The following table reports calculated values of the elastic constant C11, longitudinal speed of sound and minimum optical phonon frequency for 12 crystals of space group P3m1, obtained at the PET-OMAD-S level in UPET.

```
crystal       C11 (GPa)  longitudinal speed of sound (km/s)  min. optical phonon at Γ (cm⁻¹)
Al6Sb2AsP3       111.43                               5.702                             37.4
BeCd2TeSe2        79.01                               3.775                             31.2
TaNbWC3          483.56                               6.206                             65.4
Zr3Hf3Al6C10     391.40                               7.525                             47.4
Zr2Si4Ge3C3      143.62                               5.720                             36.1
Si7Sn            136.90                               6.618                             47.2
ZrGeC2           249.51                               6.209                            106.3
CuAuSnBi         103.81                               3.144                             75.3
Ga3SbPN          102.31                               4.518                             49.1
TiMoCN           485.51                               8.346                            115.9
AlInBi2           58.80                               2.963                             26.0
Mg2Cd4Te3Se3      60.32                               3.439                             19.1
```

At one end of the range of minimum optical phonon frequencies stands TiMoCN with 115.9 cm⁻¹, at the other Mg2Cd4Te3Se3 with 19.1 cm⁻¹. In most of these crystals a higher elastic constant C11 is matched by a higher minimum optical phonon frequency, although this holds as a tendency rather than a rule. One departure from the trend concerns Zr2Si4Ge3C3 and Ga3SbPN. Although the elastic constant C11 of Zr2Si4Ge3C3 is higher, at 143.62 GPa compared with 102.31 GPa, its minimum optical phonon frequency is lower, 36.1 cm⁻¹ against 49.1 cm⁻¹. With almost matching elastic constants C11 of 483.56 GPa and 485.51 GPa, TaNbWC3 and TiMoCN nonetheless differ distinctly in minimum optical phonon frequency (65.4 cm⁻¹ versus 115.9 cm⁻¹).